## Computed formation energy and minimum optical phonon frequency for crystals of space group P-3m1

Here are 14 crystals of space group P-3m1, each with its formation energy and minimum optical phonon frequency. The numbers come from calculations with SevenNet-0, run in SevenNet 0.13.0.

```
crystal     formation energy (eV/atom)  min. optical phonon at Γ (cm⁻¹)
Gd2O3                          −3.4695                             93.8
YTiAl2O6                       −3.0415                            106.8
LaSc2BiO6                      −2.9327                             47.6
Sr3Hf2PbO9                     −2.8185                           −141.8
Ca3SeO2                        −2.4773                            103.5
HfTiN2                         −1.7106                             88.9
MgCu2SiO4                      −1.3767                            −62.0
Nb4BCO2                        −1.0627                             20.9
ScHf2C3                        −0.8284                            101.7
ZrHfMo4N6                      −0.7568                             48.5
KIn2AgSe2                      −0.5696                             42.1
Al6Co2Ni                       −0.4515                            100.7
AlGaCu2Se4                     −0.3530                             20.2
VMnSb2                         −0.0131                            105.5
```

Knowing the minimum optical phonon frequency of a crystal here says little about its formation energy. YTiAl2O6 has the highest minimum optical phonon frequency in the table. The lowest belongs to Sr3Hf2PbO9. The minimum optical phonon frequency barely separates YTiAl2O6 (106.8 cm⁻¹) from VMnSb2 (105.5 cm⁻¹). The formation energy does, at −3.0415 eV/atom and −0.0131 eV/atom. Any negative value in the phonon table is an imaginary frequency in disguise. A structure with such a frequency is not stable in the form shown.